For 18 crystals of space group P4/mmm, I ran MACE-MPA-0 calculations in MACE 0.3.16 and collected the longitudinal speed of sound, density and elastic constant C11 in the table below.

| crystal | longitudinal speed of sound (km/s) | density (g/cm³) | C11 (GPa) |
|---|---|---|---|
| GaInSb2 | 3.29 | 6.712 | 73.4 |
| YScAl2O6 | 8.67 | 4.756 | 367.2 |
| Ba2GePbO6 | 5.33 | 7.459 | 227.1 |
| CdCoO2 | 6.08 | 6.969 | 267.8 |
| Ba2ScBiO6 | 5.41 | 6.687 | 216.9 |
| Co2PdRuSi8 | 6.40 | 5.375 | 210.2 |
| NaLuBiI | 2.93 | 7.018 | 66.8 |
| TaW2Mo | 5.51 | 16.351 | 492.9 |
| NbCrCN | 7.04 | 7.116 | 336.2 |
| Li5HfAs2N | 5.41 | 4.746 | 147.7 |
| TaAlRu2 | 6.22 | 11.472 | 448.9 |
| CaZrSO2 | 6.00 | 3.663 | 267.3 |
| HfNbC2 | 7.42 | 10.239 | 564.7 |
| InAgPt6 | 3.79 | 17.757 | 228.4 |
| Zr2BC | 7.89 | 6.068 | 388.0 |
| La3Al2CoO9 | 6.80 | 6.623 | 286.8 |
| Ti4NiRu5 | 6.22 | 8.833 | 358.6 |
| YPbPTe | 3.67 | 6.526 | 87.0 |

There is a tendency for the elastic constant C11 to be higher where the longitudinal speed of sound is higher. La3Al2CoO9 and TaW2Mo go against this: the longitudinal speed of sound of La3Al2CoO9 is higher (6.80 km/s against 5.51 km/s), yet its elastic constant C11 is lower (286.8 GPa against 492.9 GPa). The trend also fails for Co2PdRuSi8 and CaZrSO2. For Co2PdRuSi8 the longitudinal speed of sound is 6.40 km/s, against 6.00 km/s for CaZrSO2, so its longitudinal speed of sound is higher. Its elastic constant C11, however, is lower: 210.2 GPa compared with 267.3 GPa. Split the table into the 3 crystals that contain carbon and the others: the mean longitudinal speed of sound is 7.45 km/s for the first group and 5.45 km/s for the second.